Here you find 9 point defects in crystals that contain germanium with their density of states near the Fermi level and defect formation energy, all calculated with PBE using VASP.

```
crystal     crystal structure                                                       defect  DOS within 0.4 eV of the Fermi level (states/eV per atom)  defect formation energy (eV)
Ti5Ge3               P6_3/mcm                   Ti vacancy (8-fold site), cell of 31 atoms                                                       0.82                         2.228
Ta3Si5Ge                   C2           Si-on-Ta antisite (10-fold site), cell of 27 atoms                                                       0.32                         3.969
Ge7Sn                   P-43m                                 Sn vacancy, cell of 31 atoms                                                       0.26                         2.501
Na2Al2SiGe               P4mm                          Na-on-Ge antisite, cell of 24 atoms                                                       0.24                         1.982
ZrHfGe2S2                P4mm                                 Zr vacancy, cell of 23 atoms                                                       0.22                         3.398
NaAlGe                 P4/nmm                                 Na vacancy, cell of 23 atoms                                                       0.19                         0.836
SiGe7                      Cm                                 Si vacancy, cell of 31 atoms                                                       0.15                         2.042
Si2GeSn                  P3m1  Ge-on-Si antisite (next to 1 Ge and 3 Si), cell of 36 atoms                                                       0.13                        -0.096
Si3Ge3SnC                 R3m                           Si-on-C antisite, cell of 32 atoms                                                       0.05                        -0.859
```

The density of states near the Fermi level ranges from 0.05 states/eV per atom for the Si-on-C antisite in Si3Ge3SnC up to 0.82 states/eV per atom for the Ti vacancy in Ti5Ge3. Crystals with a higher defect formation energy mostly have a higher density of states near the Fermi level as well. Compare the Zr vacancy in ZrHfGe2S2 with the Ti vacancy in Ti5Ge3: with defect formation energy values of 3.398 eV and 2.228 eV, the defect formation energy of the Zr vacancy in ZrHfGe2S2 is higher. Its density of states near the Fermi level, however, is lower, at 0.22 states/eV per atom against 0.82 states/eV per atom. Averaged over the 5 crystals that contain silicon, the density of states near the Fermi level is 0.18 states/eV per atom, against 0.37 states/eV per atom for the rest. I treat the defects as neutral and take the pure elements as the source and sink for exchanged atoms.